Here are 15 crystals that contain rhodium with their Debye temperature, Poisson's ratio, bulk modulus and volume per atom, all calculated with SevenNet-l3i5 in SevenNet 0.13.0.

| crystal | elastic Debye temperature (K) | Poisson's ratio | bulk modulus (GPa) | volume per atom (Å³) |
|---|---|---|---|---|
| ZnCdRh4O8 (F-43m) | 300 | 0.4155 | 163 | 12.2 |
| CoRh (Fd-3m) | 397 | 0.2863 | 166 | 12.6 |
| MgZnRh4O8 (F-43m) | 339 | 0.4064 | 167 | 11.6 |
| YNiRh4 (Cmmm) | 339 | 0.3462 | 181 | 16.6 |
| Cu2PtRh (R3m) | 304 | 0.3590 | 195 | 13.7 |
| Al2RhRu (Pm) | 423 | 0.3374 | 197 | 13.5 |
| Al2RhRu (P2/m) | 427 | 0.3383 | 203 | 13.5 |
| CrPd3Rh5 (Imm2) | 327 | 0.3615 | 209 | 14.5 |
| V3Rh5 (Amm2) | 279 | 0.4171 | 224 | 13.9 |
| NbNi2Rh (P4/mmm) | 353 | 0.3788 | 229 | 13.5 |
| Cr3Rh5 (Amm2) | 346 | 0.3757 | 230 | 13.4 |
| TiRh7 (Fm-3m) | 387 | 0.3433 | 251 | 14.3 |
| PtRhRu2 (I4/mmm) | 345 | 0.3543 | 280 | 14.5 |
| CoRhIr2 (C2/m) | 359 | 0.3328 | 291 | 13.7 |
| RhRu11 (Pmm2) | 362 | 0.3766 | 301 | 13.9 |

The Poisson's ratio ranges from 0.2863 for CoRh up to 0.4171 for V3Rh5. As a rule, though not a strict one, a crystal with a higher Poisson's ratio has a lower Debye temperature. Compare RhRu11 with YNiRh4. The Poisson's ratio is 0.3766 for RhRu11 and 0.3462 for YNiRh4. The Debye temperature is 362 K and 339 K. So RhRu11 has the higher Poisson's ratio and yet the higher Debye temperature.